For 15 crystals of four elements, the density, formation energy and mean nearest-neighbour distance given here were computed at the PBEsol level using Quantum ESPRESSO. Unlike the other columns, the mean atomic mass is obtained from the formula rather than from the calculations.

```
crystal     structure  density (g/cm³)  formation energy (eV/atom)  mean atomic mass (u)  mean nearest-neighbour distance (Å)
Si6GeCO16         P-4            2.623                     -2.4718                 21.21                                1.580
SrAl2SnO6         R32            5.686                     -2.5360                 35.63                                1.962
YAlGaN3          I4mm            5.662                     -0.9175                 37.94                                2.009
Li6InAuS4         R-3            3.703                     -0.8636                 40.14                                2.377
NaLaZr2O6       Fm-3m            5.292                     -3.1323                 44.03                                2.222
CrAlMo4N6          R3            8.143                     -0.6540                 45.57                                2.065
Ti2SnPbO6      P4/mmm            7.207                     -2.3360                 51.76                                2.112
MgZn6HgS8        P3m1            4.475                     -0.7988                 54.60                                2.341
Ag2PdGeO4       I-4m2            7.931                     -0.4288                 57.35                                2.024
NbCrWN3          Imm2           10.552                     -0.6373                 61.79                                2.074
Ga4SbAs2P         R3m            5.155                     -0.2453                 72.68                                2.440
Cu2HgSiSe4        I-4            6.309                     -0.2550                 83.96                                2.380
SnPbTeO2         I4mm            8.363                     -0.8964                 97.10                                2.425
SnPb2SeS2      I4/mmm            7.250                     -0.5213                112.70                                2.921
ZnCdHg2Te4         Cm            6.877                     -0.2335                136.17                                2.738
```

The mean nearest-neighbour distance is largest for SnPb2SeS2 and smallest for Si6GeCO16, with values of 2.921 Å and 1.580 Å respectively. There is a general tendency for the mean nearest-neighbour distance to increase along with the mean atomic mass, with some departures from it. The trend does not hold for Ag2PdGeO4 and Li6InAuS4. Although the mean atomic mass of Ag2PdGeO4 is higher (57.35 u compared with 40.14 u), its mean nearest-neighbour distance of 2.024 Å is smaller than the 2.377 Å of Li6InAuS4.